# Density of states near the Fermi level and work function of films with (10-10) faces

This entry collects density of states near the Fermi level and work function of 13 films with (10-10) faces. We calculated everything with PBE, using GPAW. The structures used here were relaxed with PBEsol first.

\begin{tabular}{lrrrr}
\hline
crystal & crystal structure & film & DOS within 0.2 eV of the Fermi level (states/eV per atom) & work function (eV) \\
\hline
Ta2VN3(10-10) & – & 8 Å, V at the surface & 0.617 & 3.2 \\
CoTe(10-10) & NiAs type & 13.3 Å & 0.800 & 4.3 \\
Ti2Al7Pt6(10-10) & – & 11 Å, Ti at the surface & 0.558 & 4.1 \\
AuPt(10-10) & R-3m & 4.9 Å & 0.956 & 5.7 \\
Ti2Ga(10-10) & – & 8 Å, Ga at the surface & 1.595 & 3.9 \\
ZrN(10-10) & – & 11 Å, N at the surface & 0.405 & 3.9 \\
Ti3Be2Ga(10-10) & P-3m1 & 7.3 Å & 1.222 & 3.8 \\
WMo2(10-10) & CdI2 type & 15.4 Å & 0.639 & 4.1 \\
VP(10-10) & NiAs type & 10.7 Å & 0.864 & 4.7 \\
NbN(10-10) & NiAs type & 12.8 Å & 0.425 & 3.6 \\
Ag(10-10) & hcp & 12.3 Å & 0.290 & 4.4 \\
Al3Cu(10-10) & P-3m1 & 7.3 Å & 0.313 & 3.9 \\
Hf(10-10) & hcp & 13.7 Å & 1.165 & 3.9 \\
\hline
\end{tabular}

Work function and density of states near the Fermi level look unrelated in this set, at least as far as we can tell from the table. Among the crystals, 3 contain titanium. Their mean density of states near the Fermi level is 1.125 states/eV per atom, against 0.647 states/eV per atom for the remaining ones.